We calculated the density, effective electron mass and mean nearest-neighbour distance for 8 crystals of space group Cm with PBEsol in VASP. The results are given in the table. The mean atomic mass needed no calculation of the kind described above, since it followed from the formula alone. It should be kept in mind that calculations like these do not show whether all of these crystals can be made. Some exist only on paper.

```
crystal         density (g/cm³)  electron mass (mₑ)  mean atomic mass (u)  mean nearest-neighbour distance (Å)
Al3In3Sb2As2P2            4.647                0.09                    73                                2.497
Al7GaSb4As4               4.187                0.12                    65                                2.517
Zn5CdSe3S3                4.927                0.12                    64                                2.367
Mg4Te3Se                  3.691                0.20                    70                                2.684
ScAl3Ga2N6                4.257                0.28                    29                                1.919
NaLi3Ge8N12               4.803                0.30                    33                                1.875
YSc4AlGaN7                4.948                0.32                    33                                2.128
Ta2NbAsO10                6.440                1.00                    49                                1.862
```

The density was highest for Ta2NbAsO10 and lowest for Mg4Te3Se, with values of 6.440 g/cm³ and 3.691 g/cm³. Crystals with a higher density mostly had a smaller mean nearest-neighbour distance, though the tendency was not strict. For Zn5CdSe3S3 compared with ScAl3Ga2N6, the tendency was reversed. The density was 4.927 g/cm³ against 4.257 g/cm³, while the mean nearest-neighbour distance was 2.367 Å against 1.919 Å, so Zn5CdSe3S3 had the higher density and still the larger mean nearest-neighbour distance. We also recorded an exception for YSc4AlGaN7 against NaLi3Ge8N12. With density values of 4.948 g/cm³ and 4.803 g/cm³, YSc4AlGaN7 was the one with the higher density, but its mean nearest-neighbour distance (2.128 Å) was larger than that of NaLi3Ge8N12 (1.875 Å). Although their densities were close (4.187 g/cm³ for Al7GaSb4As4, 4.257 g/cm³ for ScAl3Ga2N6), the mean nearest-neighbour distances differed clearly: 2.517 Å against 1.919 Å.